To get a feel for how such data can be read, we start from a table of 9 crystals of space group R3m that contain sulfur. Their density and mean nearest-neighbour distance were calculated with PET-OMat-S in UPET. One column needs no calculation at all: the mean atomic mass comes straight from the formula of each crystal.

| crystal | density (g/cm³) | mean nearest-neighbour distance (Å) | mean atomic mass (u) |
|---|---|---|---|
| SnPbTeS | 6.7 | 3.023 | 121.4 |
| SnPb4TeS4 | 7.1 | 2.993 | 120.3 |
| Zn5Se2S3 | 4.5 | 2.381 | 58.1 |
| GeSn4Te2S3 | 5.5 | 2.885 | 89.9 |
| Pb5TeSeS3 | 7.6 | 3.057 | 133.9 |
| Cu5SeS4 | 4.8 | 2.257 | 52.5 |
| Cd6PbS7 | 4.8 | 2.589 | 79.0 |
| ZnBe3Se3S | 4.2 | 2.221 | 45.2 |
| Cu4Se3C4SN4 | 3.3 | 1.508 | 39.2 |

The order of the crystals by mean nearest-neighbour distance and their order by mean atomic mass match exactly, from the first entry to the last.